This brief covers 17 crystals that contain palladium. Their volume per atom and net spin moment per atom were calculated with PBE, run in VASP 6.6.1. Mean atomic masses are taken from the formulae, not from the calculations.

```
crystal      structure  mean atomic mass (u)  volume per atom (Å³)  net moment per atom (μB)
Co10NiPd          P3m1                 62.87                 11.31                      1.46
HfMn2Pd9          R-3m                103.85                 15.53                      0.00
FeCoPd4           Pnma                 90.08                 14.21                      1.03
Mn2PdIr         P4/mmm                102.13                 14.65                      2.18
FePd         CsCl type                 81.13                 14.18                      1.71
Mn2Pd            P-3m1                 72.10                 14.77                      2.50
CoNiPd           P-6m2                 74.68                 12.66                      0.97
Ni6Pd14Bi7         R-3                122.40                 17.38                      0.00
CoPd3N          P4/mmm                 78.44                 13.06                      0.30
FePdB               Cm                 57.69                 10.73                      0.79
Co2Pd         P6_3/mmc                 74.76                 12.83                      1.35
V3Pd2RuAs3          Cm                 76.83                 15.22                      0.32
MnPd         NiAs type                 80.68                 15.31                      2.13
CoPdF4            Cmmm                 40.22                 13.18                      0.21
FeCo2Pd           P4mm                 70.03                 12.36                      1.63
Co4Pd8PbSb3       Pmm2                103.72                 15.93                      0.40
Ni2PdSn2          Pmma                 92.25                 16.34                      0.00
```

Of all the entries, Ni6Pd14Bi7 has the largest volume per atom, at 17.38 Å³. The smallest volume per atom, 10.73 Å³, is found for FePdB. As a tendency, a larger volume per atom goes with a higher mean atomic mass. Compare Mn2Pd with CoPd3N: the volume per atom is 14.77 Å³ against 13.06 Å³, so larger for Mn2Pd, while the mean atomic mass of Mn2Pd is lower, 72.10 u against 78.44 u.